# Net spin moment per atom and ionisation energy for a set of films that contain oxygen

The table below lists the net spin moment per atom and ionisation energy of 8 films that contain oxygen, all calculated with PBEsol in the unnamed code.

\begin{tabular}{lrrrr}
\hline
crystal & crystal structure & film & net moment per atom (μB) & ionisation energy (eV) \\
\hline
NiMoO4(110) & Cmcm & 4.7 Å & 0.33 & 6.415 \\
CoAs2O6(10-11) & P-31m & 9.1 Å & 0.33 & 6.029 \\
Gd2O3(0001) & – & 12 Å, O at the surface & 2.80 & 5.817 \\
GdScO3(001) & Pnma & 8.2 Å & 1.40 & 5.771 \\
Ca2Ti2MnO8(110) & C2/m & 10.4 Å & 0.23 & 5.377 \\
MgZn2CuO4(110) & – & 8 Å, Mg at the surface & 0.12 & 4.502 \\
LuCrO3(100) & Pnma & 8.2 Å & 0.60 & 4.014 \\
CaFeSO(11-20) & P6\_3mc & 3.7 Å & 1.00 & 3.980 \\
\hline
\end{tabular}

The largest net spin moment per atom in the table belongs to Gd2O3(0001), at 2.80 μB, and the smallest to MgZn2CuO4(110), at 0.12 μB. Knowing the net spin moment per atom of a crystal here tells us little about its ionisation energy.